Crystals of three elements: computed minimum optical phonon frequency and density

Calculations with r2SCAN, carried out in the unnamed plane-wave code, give the minimum optical phonon frequency and density of the 8 crystals of three elements listed below. Unlike the other columns, the mean atomic mass is not calculated but follows directly from the formula.

```
crystal,min. optical phonon at Γ (cm⁻¹),density (g/cm³),mean atomic mass (u)
HfTaC (P3m1),107.92,13.795,123.8
AgBiO2 (C2/c),38.21,9.231,87.2
AgPO3 (Fd-3m),-64.68,6.416,37.4
Ga3SbN2 (Cmc2_1),85.54,6.357,59.8
WSnO5 (Pmc2_1),38.48,5.752,54.6
WMoO6 (P4mm),-225.12,5.556,47.0
ZnSnAs2 (I-42d),65.91,5.481,83.5
Sc3GaAs4 (P3m1),44.96,4.188,63.0
```

Where the minimum optical phonon frequency is higher, the mean atomic mass is mostly higher too. Against this trend, Ga3SbN2 has a higher minimum optical phonon frequency than AgBiO2 (85.54 cm⁻¹ and 38.21 cm⁻¹), but a mean atomic mass that is lower, 59.8 u as opposed to 87.2 u. With 107.92 cm⁻¹, HfTaC shows the highest minimum optical phonon frequency of the set, whereas WMoO6, at -225.12 cm⁻¹, shows the lowest minimum optical phonon frequency. The phonon frequencies are tabulated with imaginary values given as negative numbers, so a negative entry signals that the structure is not stable in this form.